Calculated minimum direct gap and effective electron mass of crystals that contain oxygen

In VASP, with RPBE, the minimum direct gap and effective electron mass were calculated for 14 crystals that contain oxygen, and the table reports the results. Relaxation of the crystal structures had been done beforehand with PBEsol. The mean atomic mass is not a calculated result but follows from the formula.

\begin{tabular}{lrrrr}
\hline
crystal & structure & mean atomic mass (u) & minimum direct gap (eV) & electron mass (mₑ) \\
\hline
TiO2 & P6\_222 & 27 & 3.5 & 1.186 \\
Ba3Ti2SnO9 & P4/mmm & 51 & 2.0 & 0.647 \\
Ba3ZrTi2O9 & P4mm & 50 & 2.1 & 0.673 \\
Li6NbAsO8 & P2 & 21 & 3.5 & 1.504 \\
Ca2GeO4 & P2\_1/c & 31 & 4.3 & 0.467 \\
TiO2 & Pbca & 27 & 2.4 & 1.591 \\
K2NbSbO6 & Pmm2 & 39 & 1.5 & 0.246 \\
Ba3CaNb2O9 & P6\_3/mmc & 52 & 3.3 & 1.043 \\
SiO2 & P6\_222 & 20 & 5.9 & 0.523 \\
BaSrBi4O12 & P2/m & 70 & 1.6 & 0.442 \\
SnO2 & P6\_222 & 50 & 2.2 & 0.364 \\
Mg2SiGeO6 & Cc & 25 & 3.9 & 0.455 \\
PtGeO3 & Cc & 63 & 0.7 & 0.746 \\
GeO2 & P6\_222 & 35 & 3.2 & 0.391 \\
\hline
\end{tabular}

Among these crystals, TiO2 (Pbca) has the largest effective electron mass, at 1.591 mₑ, while K2NbSbO6 has the smallest, at 0.246 mₑ. Between the mean atomic mass and the effective electron mass, no clear relation can be seen in these results.

For SiO2 0.523 mₑ, GeO2 0.391 mₑ, SnO2 0.364 mₑ, which differ only in one element taken further down its group, the effective electron mass goes down at each step. Averaged over the 4 crystals that contain titanium, the effective electron mass comes to 1.024 mₑ. For the others the mean is 0.618 mₑ.